# The mean nearest-neighbour distance and lattice parameter b of crystals of space group Cmcm

For 8 crystals of space group Cmcm, we collect here the mean nearest-neighbour distance and lattice parameter b as calculated with PBE+U using SIESTA.

| crystal | mean nearest-neighbour distance (Å) | b (Å) |
|---|---|---|
| TiSiO4 | 1.689 | 7.9772 |
| CuSeO4 | 1.768 | 8.0276 |
| FeSO4 | 1.603 | 8.0335 |
| MnSO4 | 1.614 | 8.0572 |
| CdSeO4 | 1.820 | 8.2804 |
| MgSeO4 | 1.774 | 8.2959 |
| TaVO5 | 1.828 | 9.0331 |
| TaNbO5 | 1.918 | 9.6011 |

The lattice parameter b and the mean nearest-neighbour distance tend to rise together, with a larger lattice parameter b generally accompanied by a larger mean nearest-neighbour distance. Still, there are departures from the trend, such as FeSO4 and TiSiO4. Here FeSO4 has the larger lattice parameter b, at 8.0335 Å against 7.9772 Å, while its mean nearest-neighbour distance is smaller, at 1.603 Å against 1.689 Å. We see a further exception when comparing MnSO4 with CuSeO4. The lattice parameter b is larger for MnSO4 than for CuSeO4 (8.0572 Å and 8.0276 Å), whereas the mean nearest-neighbour distance of MnSO4, 1.614 Å, is smaller than the 1.768 Å of CuSeO4.